Crystals that contain tellurium: effective hole mass, transverse speed of sound and effective electron mass

So we have 13 crystals that contain tellurium. For each, the table shows the effective hole mass, transverse speed of sound and effective electron mass, calculated with PBE. The code was VASP.

| crystal | structure | hole mass (mₑ) | transverse speed of sound (km/s) | electron mass (mₑ) |
|---|---|---|---|---|
| ZnCd3Te2Se2 | Cm | 0.129 | 1.70 | 0.05 |
| Zn2TeSe | R3m | 0.175 | 2.14 | 0.08 |
| Cd4TeS3 | P-43m | 0.220 | 1.79 | 0.09 |
| MgZn2CdTe4 | P3m1 | 0.247 | 1.78 | 0.09 |
| Zn4TeSe2S | P3m1 | 0.242 | 2.27 | 0.09 |
| Mg2ZnCdTe2Se2 | Cmm2 | 0.315 | 1.89 | 0.13 |
| Mg2Cd2TeS3 | P3m1 | 0.280 | 2.06 | 0.14 |
| MgTe | zinc blende | 0.417 | 1.85 | 0.17 |
| Mg3CdTe3S | Pmm2 | 0.562 | 1.90 | 0.17 |
| InTlTe2 | I4/mcm | 0.439 | 1.24 | 0.18 |
| Mg2Zn2TeS3 | Amm2 | 0.421 | 2.51 | 0.19 |
| MgTe | rock salt | 0.447 | 2.55 | 0.21 |
| BaZrAg2Te4 | Cmm2 | 0.582 | 1.25 | 0.51 |

In this set of crystals, the transverse speed of sound and the effective electron mass don't show a clear connection. The transverse speed of sound of InTlTe2 is 1.24 km/s. For BaZrAg2Te4 it's 1.25 km/s. Almost the same. But the effective electron mass is 0.18 mₑ for one and 0.51 mₑ for the other. Calculations like these do not show if all these crystals can be made. Some of them exist only on paper.